# Crystals that contain niobium: volume per atom, formation energy and minimum direct gap

For this exercise I calculated the volume per atom, formation energy and minimum direct gap of 8 crystals that contain niobium with PBE, running VASP, and collected the results in the table below.

```
crystal,structure,volume per atom (Å³),formation energy (eV/atom),minimum direct gap (eV)
TaNbTl6O8,Amm2,21.4,-1.58,1.174
NbAsO4,Cmcm,13.8,-1.96,1.421
Ca2NbBiO6,I4/m,14.4,-2.40,2.104
LiNbO3,cubic perovskite,12.4,-2.45,2.483
TaNbO5,Imma,14.1,-2.77,2.023
TaNbAl2O8,I-4,9.8,-2.82,3.067
YbNbO4,Cmmm,13.0,-3.12,2.328
YNbO4,C2/c,12.6,-3.21,3.777
```

I see a tendency for volume per atom and minimum direct gap to move in opposite directions, with some exceptions. Not every pair fits. The minimum direct gap of Ca2NbBiO6 is larger than that of NbAsO4 (2.104 eV against 1.421 eV), although the volume per atom of Ca2NbBiO6 is larger (14.4 Å³ against 13.8 Å³).

LiNbO3 and YNbO4 have nearly the same volume per atom (12.4 Å³ and 12.6 Å³) but clearly different minimum direct gaps (2.483 eV and 3.777 eV). Of all entries, TaNbTl6O8 has the largest volume per atom, at 21.4 Å³, and TaNbAl2O8 the smallest, at 9.8 Å³.